## Crystals that contain arsenic: density, volume per atom and density of states near the Fermi level

The following values of the density, volume per atom and density of states near the Fermi level refer to 8 crystals that contain arsenic and were obtained from PBEsol calculations performed with VASP. No calculation enters the mean atomic mass, which is determined by the formula of each crystal.

```
crystal,structure,density (g/cm³),volume per atom (Å³),DOS within 0.2 eV of the Fermi level (states/eV per atom),mean atomic mass (u)
Mg4As2S,P4/mmm,3.064,21.6,0.4,39.87
B4AsPN2,P1,3.632,10.1,0.1,22.14
Cu3AsSe4,P-43m,5.726,21.1,0.4,72.68
BSb3As4,Amm2,6.161,22.8,0.3,84.47
CsYNi4As4,C2/m,6.280,20.0,0.6,75.63
CaHgAs,P6_3/mmc,7.445,23.5,0.4,105.20
In4Sb3As,Cmmm,7.463,25.0,0.5,112.44
CoIrAsP,Pmm2,10.558,14.0,0.6,89.26
```

Among the crystals listed, In4Sb3As has the largest volume per atom, at 25.0 Å³, and B4AsPN2 the smallest, at 10.1 Å³. For most pairs of crystals in the table, the one with the higher mean atomic mass also has the larger volume per atom. The tendency does not hold for CoIrAsP and Mg4As2S. With a mean atomic mass of 89.26 u, CoIrAsP exceeds Mg4As2S (39.87 u) in this respect, but its volume per atom of 14.0 Å³ is smaller than that of Mg4As2S, which is 21.6 Å³.